This table covers 10 crystals of three elements. The columns give density, mean nearest-neighbour distance and band gap, calculated with AM05 using SIESTA 5.4.2. AM05 usually gives band gaps below the measured values.

| crystal | structure | density (g/cm³) | mean nearest-neighbour distance (Å) | band gap (eV) |
|---|---|---|---|---|
| LiTa2O5 | Cmcm | 6.6 | 1.88 | 0.000 |
| ZrTiO4 | P2/c | 4.4 | 1.95 | 2.741 |
| LaAlO3 | R-3c | 6.5 | 2.02 | 3.855 |
| Ta3NbN4 | C2 | 13.5 | 2.20 | 0.449 |
| TiNi4Si3 | R3 | 6.5 | 2.36 | 0.000 |
| Hf5As5O2 | C2/m | 10.7 | 2.38 | 0.000 |
| Ta4Co7Cu | C2/m | 13.5 | 2.47 | 0.000 |
| TiTa2Co9 | Cmmm | 11.5 | 2.50 | 0.000 |
| Mg2SeS | P4/mmm | 3.4 | 2.68 | 2.193 |
| CsPbBr3 | Pnma | 4.9 | 3.13 | 2.870 |

In these data, the density does not follow the mean nearest-neighbour distance in any clear way. For the mean nearest-neighbour distance, LiTa2O5 marks the low end of the table and CsPbBr3 the high end. TiNi4Si3 and Hf5As5O2 have nearly the same mean nearest-neighbour distance, 2.36 Å and 2.38 Å. Their density differs clearly: 6.5 g/cm³ against 10.7 g/cm³.